We computed minimum direct gap and effective hole mass with PBEsol in Quantum ESPRESSO for 6 crystals of space group P3m1, and the table gives the results. For the structures, we relied on a prior relaxation with PBE.

| crystal | minimum direct gap (eV) | hole mass (mₑ) |
|---|---|---|
| Al3SbAsP | 0.52 | 0.2 |
| Zn5CdSe3S3 | 1.01 | 0.3 |
| Sc2GaInN4 | 1.30 | 0.6 |
| Al2GaBN4 | 3.33 | 0.7 |
| ScBN2 | 2.04 | 1.1 |
| BaSrSnPbO6 | 1.57 | 2.4 |

The largest minimum direct gap in the table belongs to Al2GaBN4 (3.33 eV), the smallest to Al3SbAsP (0.52 eV). The minimum direct gap and the effective hole mass tend to go up together: where the minimum direct gap is larger, the effective hole mass is mostly larger as well.

The tendency does not hold for Al2GaBN4 compared with BaSrSnPbO6. Although the minimum direct gap of Al2GaBN4 is larger, at 3.33 eV against 1.57 eV, its effective hole mass of 0.7 mₑ is smaller than the 2.4 mₑ of BaSrSnPbO6. A mean minimum direct gap of 2.22 eV holds for the 3 crystals that contain nitrogen, while the rest average 1.03 eV.